We calculated the elastic constant C11, shear modulus and mean nearest-neighbour distance of 8 crystals of space group Im-3m with PET-OMat-S, using UPET 0.3.1, and collect the results in the table below.

\begin{tabular}{lrrr}
\hline
crystal & C11 (GPa) & shear modulus (GPa) & mean nearest-neighbour distance (Å) \\
\hline
La3ScAg4 & 75.1 & 19.3 & 3.2438 \\
Ta5W3 & 297.8 & 49.9 & 2.8247 \\
Ga4NiIr3 & 204.8 & 30.7 & 2.6285 \\
Ti4Co3Ni & 179.2 & 38.4 & 2.5846 \\
TiAl3Ni4 & 200.8 & 61.8 & 2.5284 \\
Mn7Co & 129.9 & 33.8 & 2.4590 \\
MnFe4Co3 & 272.4 & 89.1 & 2.4514 \\
Mn3Fe5 & 271.2 & 82.8 & 2.4395 \\
\hline
\end{tabular}

A higher shear modulus is, for most of the crystals, accompanied by a higher elastic constant C11. For Ti4Co3Ni and Ga4NiIr3 the trend is reversed: Ti4Co3Ni has the higher shear modulus of the two (38.4 GPa against 30.7 GPa), while its elastic constant C11 is lower (179.2 GPa against 204.8 GPa).

Another deviation is found when Mn3Fe5 is compared with Ta5W3. The higher shear modulus belongs to Mn3Fe5 (82.8 GPa, compared with 49.9 GPa for Ta5W3), but the elastic constant C11 of Mn3Fe5, 271.2 GPa, is lower than that of Ta5W3, 297.8 GPa. Among the crystals considered, Ta5W3 has the highest elastic constant C11 (297.8 GPa), whereas La3ScAg4 has the lowest elastic constant C11 (75.1 GPa).